# Calculated lattice parameter a and formation energy for crystals of space group Cmmm that contain carbon

The table lists 14 crystals of space group Cmmm that contain carbon. For each, it gives the lattice parameter a and formation energy. All values were calculated with r2SCAN in the unnamed code.

```
crystal	a (Å)	formation energy (eV/atom)
Ti6CN5	4.242	-1.82
Ta3VC4	6.209	-0.68
BaMgC4	5.695	0.19
Hf2TiC3	4.555	-1.06
Mo4C3	6.046	-0.06
Zr2Hf2CN3	6.490	-1.76
Ta3NbC4	6.323	-0.73
Hf3CN2	4.567	-1.69
ThYNi4B4C2	5.107	-0.55
MgBeC4	4.721	0.47
Si2SnCO8	6.027	-1.51
SrMgC4	5.587	0.08
CaMgC4	5.534	0.04
W4C3	6.054	0.05
```

Among these crystals, Zr2Hf2CN3 has the largest lattice parameter a. Ti6CN5 has the smallest one. Sort the crystals by formation energy. The lattice parameter a then shows no clear order. Consider CaMgC4 5.534 Å, SrMgC4 5.587 Å, BaMgC4 5.695 Å. One element is replaced by the next in its group. The lattice parameter a goes up each time.